**Properties of point defects in crystals that contain tin: change in volume per atom and distance to the site's neighbours**

For 15 point defects in crystals that contain tin, the change in volume per atom and distance to the site's neighbours were computed with rVV10 using the unnamed code, and the results are given in the table.

| crystal | crystal structure | defect | change in volume (%) | mean distance to neighbours (Å) |
|---|---|---|---|---|
| HfSnSe2S2 | P3m1 | N-doped, cell of 24 atoms | -2.0 | 2.09 |
| NbSn2Se3S3 | P3m1 | Cl-doped, cell of 36 atoms | 0.9 | 2.81 |
| Ge2SnPbSe4 | Pm | 12.5% Cl, +2.25% biaxial strain in the (001) plane | -1.4 | 2.86 |
| TaSn2Se4S2 | P3m1 | Cl-doped, cell of 36 atoms | 1.1 | 2.86 |
| SnSb4Se7 | P-3m1 | Bi-doped, cell of 48 atoms | 0.8 | 3.01 |
| CuSnO2 | P4mm | Li-doped, cell of 32 atoms | -2.2 | 2.06 |
| GeSn6C5 | P3m1 | 16.7% Ga | -3.7 | 2.11 |
| CdSn5S6 | Pm | Al-doped, cell of 24 atoms | -1.5 | 2.31 |
| SnSe2 | CdI2 type | 11.1% Hf | 0.0 | 2.73 |
| ZrSnSe2S2 | P3m1 | V-doped, cell of 24 atoms | -1.8 | 2.51 |
| SnSb4Te7 | P-3m1 | Pb-doped, cell of 36 atoms | 0.2 | 3.26 |
| Ge4SnTe4S | R3m | Sb-doped, cell of 30 atoms | -0.1 | 2.80 |
| Sn3F8 | P2_1/c | In-doped, cell of 44 atoms | -1.3 | 2.13 |
| NbSnSeS3 | Cm | N-doped, cell of 36 atoms | -1.6 | 1.84 |
| Sn2TeSeS2 | Cm | As-doped, cell of 24 atoms | 0.2 | 2.78 |

Crystals with a larger change in volume per atom generally have a larger distance to the site's neighbours as well. The tendency does not hold for As-doped Sn2TeSeS2 and Ge2SnPbSe4 with 12.5% Cl: As-doped Sn2TeSeS2 has the larger change in volume per atom of the two, 0.2 % against -1.4 %, but its distance to the site's neighbours, 2.78 Å, is smaller than that of Ge2SnPbSe4 with 12.5% Cl, 2.86 Å. Among these crystals, Pb-doped SnSb4Te7 shows the largest distance to the site's neighbours (3.26 Å), while N-doped NbSnSeS3 shows the smallest (1.84 Å).